The band gaps of crystals of three elements from calculation

The table lists the calculated band gaps of 7 crystals of three elements, obtained with optB88-vdW in VASP 6.6.1. Prior to these calculations, the structures were relaxed with PBE+D3(BJ). The mean atomic mass follows from the formula and is not a calculated result.

| crystal | structure | band gap (eV) | mean atomic mass (u) |
|---|---|---|---|
| Sb4S3O3 | C2 | 1.491 | 63.1 |
| W2MoS6 | Cm | 0.860 | 72.9 |
| Hf2P3I3 | Pm | 0.216 | 103.8 |
| ZrGeTe4 | Cmc2_1 | 0.158 | 112.4 |
| B5SbP6 | Amm2 | 0.000 | 30.1 |
| HfNbS4 | P2/m | 0.000 | 66.6 |
| WPI | P-6m2 | 0.000 | 113.9 |

For these crystals, mean atomic mass and band gap are not clearly related. Crystals that contain sulfur (3 in the table) average 0.784 eV in band gap, the others 0.093 eV.